The table lists volume per atom, degree of spin polarisation near the Fermi level and maximum atomic spin moment for 7 crystals that contain manganese, calculated with TPSS in VASP.

```
crystal,structure,volume per atom (Å³),degree of spin polarisation (%),max. spin moment of an atom (μB)
MnGaPd2,Heusler,14.47,20,3.85
MnGaPt2,Heusler,14.72,17,3.78
MnNi2Sn,Heusler,13.41,26,3.58
MnAlCu2,Heusler,12.65,1,3.45
MnGaNi2,Heusler,11.81,35,3.40
Mn2CoNi,P4/mmm,11.79,55,3.25
MnAlCo2,Heusler,11.25,84,2.64
```

The largest volume per atom belongs to MnGaPt2, at 14.72 Å³. The smallest belongs to MnAlCo2, at 11.25 Å³. The table shows a tendency toward a larger maximum atomic spin moment in crystals with a larger volume per atom. MnGaPt2 and MnGaPd2 depart from this. The volume per atom of MnGaPt2 is larger (14.72 Å³ against 14.47 Å³), but its maximum atomic spin moment is smaller (3.78 μB against 3.85 μB). The mean volume per atom is 13.67 Å³ among the 3 crystals that contain gallium and 12.28 Å³ among the others. With only one element changing down its group, the volume per atom grows at each step (MnGaNi2 11.81 Å³, MnGaPd2 14.47 Å³, MnGaPt2 14.72 Å³).